The density, volume per atom and band gap given here for 10 crystals that contain selenium were calculated, with PBEsol as the method and VASP as the code. Keep in mind that the mean atomic mass comes from the formula alone, not from the calculations.

| crystal | structure | mean atomic mass (u) | density (g/cm³) | volume per atom (Å³) | band gap (eV) |
|---|---|---|---|---|---|
| BaFe2Se4 | P6_322 | 80.70 | 4.7 | 28.4 | 0.38 |
| Pb3TeSe2 | I4/mmm | 151.19 | 8.3 | 30.2 | 0.19 |
| Pb6TeSe2S3 | C2/m | 135.41 | 8.1 | 27.8 | 0.23 |
| CdPb3Se2S2 | R-3m | 119.51 | 7.8 | 25.4 | 0.42 |
| Na2CaSe2 | Ibam | 48.80 | 2.7 | 29.6 | 2.06 |
| Zn4Se3S | R3m | 66.31 | 5.1 | 21.6 | 1.30 |
| Hg5Te4Se | R3m | 159.23 | 7.9 | 33.5 | 0.00 |
| SbAsTe2Se | C2 | 106.17 | 6.2 | 28.2 | 0.00 |
| NaAsTeSe | R3m | 76.12 | 5.0 | 25.2 | 0.83 |
| GaMo4Se8 | F-43m | 83.48 | 6.9 | 19.9 | 0.00 |

As a rule, the band gap tends to be smaller where the mean atomic mass is higher. Compare Pb6TeSe2S3 and GaMo4Se8: Pb6TeSe2S3 has a higher mean atomic mass, 135.41 u against 83.48 u, and still its band gap of 0.23 eV is larger than the 0.00 eV of GaMo4Se8. Splitting the table helps here: 5 crystals contain tellurium, with a mean band gap of 0.25 eV, while the other crystals average 0.83 eV.